# Computed elastic constant C11, Poisson's ratio, bulk modulus and density for crystals of four elements

Using UPET at the PET-OMAD-S level, I obtained the elastic constant C11, Poisson's ratio, bulk modulus and density for 15 crystals of four elements, as tabulated below.

| crystal | structure | C11 (GPa) | Poisson's ratio | bulk modulus (GPa) | density (g/cm³) |
|---|---|---|---|---|---|
| ZnAlInSe4 | I-4 | 54 | 0.25 | 36.1 | 5.0 |
| BaSrIN | R3m | 70 | 0.27 | 39.0 | 5.4 |
| AlIn2Sb2P | P3m1 | 86 | 0.29 | 50.2 | 5.0 |
| Mg2Zn3SeS4 | R3m | 104 | 0.34 | 64.3 | 3.5 |
| Ga2InSbN2 | P3m1 | 189 | 0.39 | 83.2 | 6.6 |
| La3Si2N3O4 | I-4m2 | 251 | 0.32 | 143.9 | 6.8 |
| Hf5NbAl2C4 | P3m1 | 303 | 0.21 | 152.2 | 10.2 |
| Y6ScGaN8 | R-3m | 304 | 0.28 | 170.5 | 6.0 |
| GaB2PN2 | P3m1 | 317 | 0.27 | 202.9 | 4.3 |
| HfVWC2 | R3m | 422 | 0.28 | 234.2 | 12.3 |
| ZrNb2MoN4 | P-6m2 | 477 | 0.28 | 287.7 | 8.4 |
| ZrNb2Mo3N6 | P3m1 | 478 | 0.26 | 304.1 | 8.6 |
| HfNbWC3 | P3m1 | 486 | 0.27 | 286.5 | 12.2 |
| TaWMoN3 | P3m1 | 534 | 0.31 | 336.2 | 13.6 |
| HfTa3CN3 | Pm-3m | 667 | 0.29 | 304.8 | 15.0 |

At the upper end of the density values lies HfTa3CN3 with 15.0 g/cm³. At the lower end lies Mg2Zn3SeS4 with 3.5 g/cm³. A higher density mostly goes along with a higher elastic constant C11 in this set.

An exception: Ga2InSbN2 has a higher density than GaB2PN2 (6.6 g/cm³ against 4.3 g/cm³), yet its elastic constant C11 of 189 GPa is lower than the 317 GPa of GaB2PN2. Among the crystals, 4 contain hafnium. Their mean density is 12.4 g/cm³, compared with 6.7 g/cm³ for the others.